Table: Young's modulus and longitudinal speed of sound of crystals of three elements

The table lists Young's modulus and longitudinal speed of sound for 11 crystals of three elements, calculated with SevenNet-l3i5+D3(BJ) in SevenNet.

```
crystal           Young's modulus (GPa)  longitudinal speed of sound (km/s)
Mg2ZnO3 (P2_1/m)                    225                               7.702
AgInTe2 (I-42d)                      27                               2.950
YSc4N5 (C2/m)                       330                               8.886
Al2AsP (P-4m2)                       96                               6.628
Sr4Se3S (Pm-3m)                      62                               4.267
La5ScO9 (R3)                         79                               4.510
GaIn2Sb3 (Cc)                        37                               3.262
Na3SbTe4 (I-43m)                      4                               1.797
Y3AlO6 (R3)                         171                               6.767
LiTaO3 (R3c)                        183                               5.523
La3YO6 (Pm)                          73                               4.847
```

YSc4N5 has the highest longitudinal speed of sound (8.886 km/s), Na3SbTe4 the lowest (1.797 km/s). Where the longitudinal speed of sound is higher, the Young's modulus is higher in most cases. The comparison between Al2AsP and LiTaO3 breaks the pattern. The longitudinal speed of sound is 6.628 km/s for Al2AsP and 5.523 km/s for LiTaO3, but the Young's modulus of Al2AsP, 96 GPa, is lower than the 183 GPa found for LiTaO3.